### Minimum optical phonon frequency, elastic constant C12 and Young's modulus of crystals that contain carbon

This table lists the minimum optical phonon frequency, elastic constant C12 and Young's modulus of 7 crystals that contain carbon, which I calculated with SevenNet-l3i5 in SevenNet 0.13.0.

| crystal | structure | min. optical phonon at Γ (cm⁻¹) | C12 (GPa) | Young's modulus (GPa) |
|---|---|---|---|---|
| In2CO | R3m | 80 | 87 | 112.99 |
| Ta2GeC | P3m1 | 20 | 90 | 69.49 |
| Ti5AlSiC3 | R3m | 74 | 106 | 221.34 |
| TiAl2Mo3C2 | P3m1 | 57 | 109 | 169.65 |
| Si4SnC5 | R3m | 97 | 162 | 283.61 |
| Hf2TiCN2 | P3m1 | 92 | 165 | 332.63 |
| ZrW3C4 | R-3m | 27 | 241 | 172.03 |

The minimum optical phonon frequency is highest for Si4SnC5, at 97 cm⁻¹, and lowest for Ta2GeC, at 20 cm⁻¹. On the whole, a higher Young's modulus goes with a higher minimum optical phonon frequency in this table. Compare ZrW3C4 with In2CO. With 172.03 GPa against 112.99 GPa, ZrW3C4 has a higher Young's modulus, yet its minimum optical phonon frequency of 27 cm⁻¹ is lower than the 80 cm⁻¹ of In2CO.